Calculated volume per atom and elastic constant C12 of crystals that contain oxygen

The volume per atom and elastic constant C12 in this table belong to 16 crystals that contain oxygen and result from calculations with SevenNet-0 in SevenNet.

```
crystal         structure  volume per atom (Å³)  C12 (GPa)
LiI3O8                P-4                15.832       17.9
NaAgO              P4/mmm                16.259       21.8
BaCuO3           P6_3/mmc                14.104       67.8
Ba3CaMg2B3O9F3         R3                14.577       68.8
Ba3CdSb2O9          P-3m1                15.034       70.5
AlInCu2O4            R-3m                12.156       84.9
CsLaSn2O6          P4/mmm                14.346       93.9
La3AlO6               R-3                15.508       97.2
Hf2TiPb3O9           P3m1                13.982      108.1
MgZn5O6                R3                12.381      111.2
YZnGaO4               R3m                12.770      112.7
AlBi3O6                R3                14.445      119.4
SrLaTiAlO6          F-43m                11.643      121.0
In3SbO6                R3                13.710      132.5
MgZnSi2O6              R3                 9.192      147.9
Nb2CO               P-6m2                11.444      154.4
```

As the elastic constant C12 rises, the volume per atom tends to fall. Compare AlBi3O6 and AlInCu2O4: the elastic constant C12 is 119.4 GPa for AlBi3O6 and 84.9 GPa for AlInCu2O4, while the volume per atom is 14.445 Å³ and 12.156 Å³. So AlBi3O6 has the higher elastic constant C12 but a larger volume per atom. The 3 crystals that contain zinc have a mean volume per atom of 11.448 Å³. The others average 14.080 Å³. The volume per atom is largest for NaAgO, at 16.259 Å³, and smallest for MgZnSi2O6, at 9.192 Å³.

Calculations like these leave open whether every crystal in the list can be made, and some of them exist only on paper.